**Degree of spin polarisation near the Fermi level and volume per atom of crystals of space group P4/mmm that contain nickel**

The table lists the degree of spin polarisation near the Fermi level and volume per atom of 9 crystals of space group P4/mmm that contain nickel, calculated with PBEsol in GPAW.

```
crystal     degree of spin polarisation (%)  volume per atom (Å³)
AlGaNi6                               40.83                 11.00
Fe3Co2Ni                              72.72                 11.10
Co6NiPt                               69.87                 11.14
MnFeNi5Pt                             28.92                 11.48
FeNi2Pd                               59.73                 11.86
MnFe2NiPt2                            34.89                 12.96
FeNiPdPt                              58.29                 13.11
Al5NiW2                               22.77                 14.31
Hf2VNi                                 2.20                 16.29
```

The lowest degree of spin polarisation near the Fermi level in the table is that of Hf2VNi (2.20 %), and the highest degree of spin polarisation near the Fermi level is that of Fe3Co2Ni (72.72 %). A larger volume per atom generally goes with a lower degree of spin polarisation near the Fermi level in this set. FeNiPdPt and MnFeNi5Pt run counter to this trend. The volume per atom is 13.11 Å³ for FeNiPdPt and 11.48 Å³ for MnFeNi5Pt, whereas the degree of spin polarisation near the Fermi level is 58.29 % and 28.92 %, so that the degree of spin polarisation near the Fermi level of FeNiPdPt is higher despite its larger volume per atom. Another exception is found in Co6NiPt relative to AlGaNi6: the volume per atom is larger for Co6NiPt (11.14 Å³ versus 11.00 Å³), whereas the degree of spin polarisation near the Fermi level is higher for Co6NiPt (69.87 % versus 40.83 %). AlGaNi6 (11.00 Å³) and Fe3Co2Ni (11.10 Å³) are nearly matched in volume per atom. Their degree of spin polarisation near the Fermi level, by contrast, is 40.83 % and 72.72 %, respectively.